Crystals that contain oxygen: calculated band gaps

The table lists the band gaps of 8 crystals that contain oxygen, as calculated with optB86b-vdW in VASP 6.6.1. The mean atomic mass is included for reference and follows from the formula rather than from the calculations.

\begin{tabular}{lrr}
\hline
crystal & band gap (eV) & mean atomic mass (u) \\
\hline
TiO2 (P4\_2/mnm) & 1.78 & 27 \\
Li2ScRhO4 (P-3m1) & 1.08 & 28 \\
LiNbO3 (R-3) & 3.91 & 30 \\
NaNbO3 (R-3) & 4.07 & 33 \\
LiWO3 (cubic perovskite) & 0.00 & 48 \\
SrCu2O2 (I4\_1/amd) & 1.87 & 49 \\
Ba2TiSnO6 (Fm-3m) & 2.85 & 54 \\
CoPtSeO (R3m) & 0.00 & 87 \\
\hline
\end{tabular}

The band gap does not follow the mean atomic mass in any clear way here.